# Crystals of the CdI2 type: lattice parameter c, mean nearest-neighbour distance and density

Calculations with PBE+D3(BJ) in VASP gave the lattice parameter c, mean nearest-neighbour distance and density of 11 crystals of the CdI2 type, which are collected in this table.

| crystal | c (Å) | mean nearest-neighbour distance (Å) | density (g/cm³) |
|---|---|---|---|
| VCl2 | 5.607 | 2.47 | 3.20 |
| PtO2 | 4.145 | 2.04 | 10.61 |
| SnO2 | 4.564 | 2.12 | 6.10 |
| VTe2 | 6.351 | 2.68 | 7.23 |
| SnTe2 | 5.701 | 3.04 | 6.83 |
| PbI2 | 6.973 | 3.24 | 6.10 |
| TaS2 | 5.795 | 2.47 | 7.32 |
| WS2 | 5.895 | 2.42 | 7.97 |
| CdI2 | 6.810 | 3.00 | 5.72 |
| VI2 | 6.494 | 2.81 | 5.50 |
| ZrTe2 | 6.541 | 2.89 | 6.76 |

The mean nearest-neighbour distance ranged from 2.04 Å for PtO2 to 3.24 Å for PbI2. Where the lattice parameter c was larger, the mean nearest-neighbour distance was usually larger too. One counterexample was VTe2, whose lattice parameter c of 6.351 Å was larger than that of SnTe2, at 5.701 Å. Its mean nearest-neighbour distance, 2.68 Å, was nevertheless smaller than the 3.04 Å found for SnTe2. The lattice parameter c of VCl2, 5.607 Å, was close to that of SnTe2, 5.701 Å. Their mean nearest-neighbour distances differed clearly, however: 2.47 Å against 3.04 Å.